Here we compare 8 crystals of space group P4/nmm that contain carbon in terms of their density, lattice parameter c, mean nearest-neighbour distance and formation energy. The values were computed with PBEsol, using VASP 6.6.1.

| crystal | density (g/cm³) | c (Å) | mean nearest-neighbour distance (Å) | formation energy (eV/atom) |
|---|---|---|---|---|
| CaGeBC | 3.79 | 8.441 | 1.94 | 0.2420 |
| NbAlC | 5.60 | 7.990 | 2.08 | -0.2870 |
| ZrTiC2 | 5.92 | 8.958 | 2.16 | -0.8467 |
| Zr2CN | 7.04 | 9.253 | 2.28 | -1.4835 |
| NbVC | 7.22 | 7.275 | 2.05 | -0.5247 |
| NbMoC | 8.73 | 7.630 | 2.10 | -0.4391 |
| HfTiC2 | 9.32 | 8.892 | 2.16 | -0.9206 |
| NbWC | 12.41 | 7.617 | 2.09 | -0.4003 |

Of the crystals in the table, Zr2CN has the largest lattice parameter c, at 9.253 Å, and NbVC the smallest, at 7.275 Å. The mean nearest-neighbour distance and the lattice parameter c broadly go together: where the mean nearest-neighbour distance is larger, the lattice parameter c is usually larger as well. Compare NbWC with CaGeBC. Although NbWC has the larger mean nearest-neighbour distance (2.09 Å versus 1.94 Å), its lattice parameter c of 7.617 Å is smaller than that of CaGeBC, which is 8.441 Å. For the 4 crystals that contain niobium, the lattice parameter c averages 7.628 Å. The other crystals in the table average 8.886 Å.